Below are 15 films that contain chlorine with their ionisation energy, electron affinity and minimum direct gap. The values come from PBE calculations run in GPAW. The structures were relaxed with a different method, PBEsol, before these calculations.

| crystal | crystal structure | film | ionisation energy (eV) | electron affinity (eV) | minimum direct gap (eV) |
|---|---|---|---|---|---|
| LiAgCl2(11-20) | R-3m | 7.4 Å | 5.8 | 3.238 | 2.65 |
| Hg2P3Cl(001) | C2/c | 3.7 Å | 5.2 | 3.213 | 2.29 |
| SrCl2(010) | Pnnm | 10.0 Å | 7.5 | 2.402 | 5.13 |
| AgCl(110) | rock salt | 15.4 Å | 5.5 | 4.552 | 0.96 |
| KCl(001) | rock salt | 15.6 Å | 6.2 | 1.183 | 4.98 |
| RbBa2PCl2(11-20) | P-6m2 | 6.7 Å | 2.4 | 2.036 | 0.44 |
| CsCl(110) | rock salt | 7.3 Å | 5.3 | 1.376 | 3.92 |
| CuCl(110) | zinc blende | 9.4 Å | 4.6 | 3.567 | 1.06 |
| Na3YCl6(11-20) | R-3 | 10.5 Å | 6.9 | 2.636 | 4.30 |
| Al2Ga2P3Cl3(100) | – | 10 Å, P at the surface | 5.5 | 4.168 | 1.55 |
| Ca2SbCl(11-20) | P3m1 | 4.6 Å | 4.1 | 2.674 | 1.57 |
| NaCl(110) | rock salt | 4.0 Å | 6.5 | 1.986 | 4.50 |
| Cs2TiBr3Cl3(11-20) | R3m | 14.8 Å | 6.5 | 4.735 | 1.74 |
| Na5Br2Cl3(001) | C2/m | 12.8 Å | 6.6 | 2.118 | 4.50 |
| Ag2BrCl(11-20) | R-3m | 7.9 Å | 5.6 | 4.557 | 1.05 |

The minimum direct gap is largest for SrCl2(010), at 5.13 eV, and smallest for RbBa2PCl2(11-20), at 0.44 eV. In most pairs of crystals, the one with the higher ionisation energy also has the larger minimum direct gap. Not every crystal fits. AgCl(110) has the higher ionisation energy (5.5 eV, against 4.1 eV for Ca2SbCl(11-20)) but the smaller minimum direct gap (0.96 eV, against 1.57 eV). The ionisation energy of Cs2TiBr3Cl3(11-20) is 6.5 eV, close to the 6.6 eV of Na5Br2Cl3(001). The minimum direct gap, however, is 1.74 eV for Cs2TiBr3Cl3(11-20) and 4.50 eV for Na5Br2Cl3(001). Of the crystals listed, 3 contain sodium. Their mean minimum direct gap is 4.43 eV, while the remaining crystals average 2.28 eV.